The minimum direct gaps of crystals that contain cadmium

Using VASP with mBJ, the minimum direct gaps were calculated for 15 crystals that contain cadmium, and the results are gathered in the table. All calculations start from structures that had already been relaxed with PBEsol. The mean atomic mass is not a calculated result but follows directly from the chemical formula. Not all of these crystals need be possible to make, and calculations of this kind cannot settle the question. Some exist only on paper.

| crystal | structure | mean atomic mass (u) | minimum direct gap (eV) |
|---|---|---|---|
| Nb2ZnCdS7 | C2 | 53.46 | 1.1 |
| Zn5CdSe3S3 | Cm | 64.37 | 3.0 |
| HfCdAs2O8 | I-4m2 | 47.39 | 5.2 |
| CdSe | zinc blende | 95.69 | 1.9 |
| ZnCdSe2 | P3m1 | 83.93 | 2.2 |
| ZnCdGeO4 | Imma | 44.92 | 2.8 |
| Mg6Cd2Se3S5 | P3m1 | 47.99 | 2.7 |
| TiCd2SnO6 | R3 | 48.74 | 3.9 |
| HgCdTe2 | R3m | 142.05 | 0.7 |
| Cd3Te2Se | P3m1 | 111.90 | 1.5 |
| CdTiO3 | R-3c | 41.65 | 3.2 |
| Mg2ZnCdO4 | P4mm | 36.30 | 4.1 |
| Cd4HgS5 | P3m1 | 81.05 | 1.6 |
| AlGaCdS4 | I-4 | 48.19 | 3.7 |
| BeCdF4 | Cmmm | 32.90 | 7.6 |

In this set the mean atomic mass and the minimum direct gap pull in opposite directions: where the mean atomic mass is higher, the minimum direct gap is mostly smaller. TiCd2SnO6 does not fit this tendency: its mean atomic mass is higher than that of ZnCdGeO4 (48.74 u against 44.92 u), yet its minimum direct gap is larger (3.9 eV against 2.8 eV).